For 8 crystals of three elements, the density and density of states near the Fermi level listed here come from calculations with SG4, carried out in VASP.

```
crystal   structure  density (g/cm³)  DOS within 0.2 eV of the Fermi level (states/eV per atom)
Cu2SnS3        Imm2            4.863                                                       0.06
Ga2SbAs         R3m            5.472                                                       0.03
BiSbTe3        C2/m            7.531                                                       0.14
Ti3Ru2Mo     P4/mmm            8.399                                                       0.68
In2Ni3Sb     P6/mmm            8.716                                                       0.66
TaNb3B4       Pm-3m            8.755                                                       0.21
NbCo2Rh      P4/mmm           10.432                                                       0.86
AlInIr6      P4/mmm           18.421                                                       1.03
```

Of all the crystals listed, AlInIr6 has the highest density, namely 18.421 g/cm³, and Cu2SnS3 the lowest, namely 4.863 g/cm³. As a rule, crystals with a higher density here also have a higher density of states near the Fermi level, though the pattern is not without exceptions. Not every crystal follows suit. Although TaNb3B4 exceeds Ti3Ru2Mo in density, with 8.755 g/cm³ against 8.399 g/cm³, its density of states near the Fermi level of 0.21 states/eV per atom is lower than that of Ti3Ru2Mo, which is 0.68 states/eV per atom. With a density of 8.716 g/cm³ for In2Ni3Sb and 8.755 g/cm³ for TaNb3B4, the two crystals are nearly matched, but their density of states near the Fermi level is not, at 0.66 states/eV per atom and 0.21 states/eV per atom.